### Calculated net spin moment per atom and density of crystals of three elements

This table holds net spin moment per atom and density for 6 crystals of three elements. The calculations used LDA+U as implemented in VASP. The mean atomic mass was not computed. It is taken from each formula.

| crystal | structure | net moment per atom (μB) | density (g/cm³) | mean atomic mass (u) |
|---|---|---|---|---|
| DyPtBi | half-Heusler | 1.64 | 13.0 | 188.85 |
| MnNiF4 | Cmmm | 1.17 | 4.7 | 31.60 |
| CrNiF4 | Cmmm | 1.00 | 4.6 | 31.11 |
| BaMnO3 | P6_3/mmc | 0.60 | 6.0 | 48.05 |
| SrMnO3 | P6_3/mmc | 0.60 | 5.3 | 38.11 |
| LiTiTe2 | P-3m1 | 0.25 | 5.7 | 77.50 |

Knowing the mean atomic mass of a crystal here does not tell much about its net spin moment per atom. Across the table, the net spin moment per atom ranges from 0.25 μB for LiTiTe2 to 1.64 μB for DyPtBi.